# Selenium interstitials and their gap between filled and empty levels and defect formation energy

The table below lists the gap between filled and empty levels and defect formation energy of 7 selenium interstitials, calculated with PBEsol in VASP.

\begin{tabular}{lrrrr}
\hline
crystal & crystal structure & defect & gap between filled and empty levels (eV) & defect formation energy (eV) \\
\hline
Zn2Cd2SeS3 & Pm & Se interstitial, cell of 33 atoms & 0.96 & 1.593 \\
CaSe & rock salt & Se interstitial, cell of 33 atoms & 1.71 & 2.492 \\
GaCuSe2 & I-42d & Se interstitial, cell of 33 atoms & 0.19 & 2.003 \\
Na2SeO4 & Fddd & Se interstitial, cell of 29 atoms & 2.41 & 2.302 \\
Hg6Te5Se & P3m1 & Se interstitial, cell of 37 atoms & 0.00 & 0.799 \\
Ge3Sn3TeSe5 & P3m1 & Se interstitial, cell of 37 atoms & 0.00 & 1.600 \\
BaSe & rock salt & Se interstitial, cell of 33 atoms & 1.62 & 5.403 \\
\hline
\end{tabular}

In most cases a crystal with a higher defect formation energy than another also has a larger gap between filled and empty levels. The Se interstitial in Na2SeO4 and the Se interstitial in BaSe break the rule: the Se interstitial in BaSe has a higher defect formation energy (5.403 eV against 2.302 eV) and still a smaller gap between filled and empty levels (1.62 eV against 2.41 eV).

We treat the defects as neutral and take the pure elements as the source and sink of atoms for their energies.